## Comparing surface energy and work function across films with (100) faces that contain germanium

We used VASP 6.6.1 with r2SCAN to calculate the surface energy and work function of 9 films with (100) faces that contain germanium. The table shows what came out.

```
crystal          crystal structure    film  surface energy (J/m²)  work function (eV)
BaMgAgGe2(100)               I-4m2   9.0 Å                    0.9                3.34
TiSiGe(100)                   Fdd2   3.7 Å                    1.6                4.03
ThGe2(100)                    Cmmm   8.0 Å                    1.1                4.09
TiTaSi2Ge2(100)                 C2   6.4 Å                    1.8                4.28
Ti2MoGe2(100)               P4/mbm  13.2 Å                    2.3                4.30
YPd2Ge2(100)                I4/mmm   8.4 Å                    1.4                4.33
GeSn(100)                     C2/m   5.4 Å                    0.4                4.37
ReGe2(100)                    C2/m   4.0 Å                    1.7                4.60
Cu3Ge(100)                    Pmmn   4.2 Å                    1.1                4.77
```

The surface energy and the work function do not seem to be connected in any clear way here. Cu3Ge(100) comes out with the largest work function in the table, 4.77 eV, while BaMgAgGe2(100) has the smallest, 3.34 eV.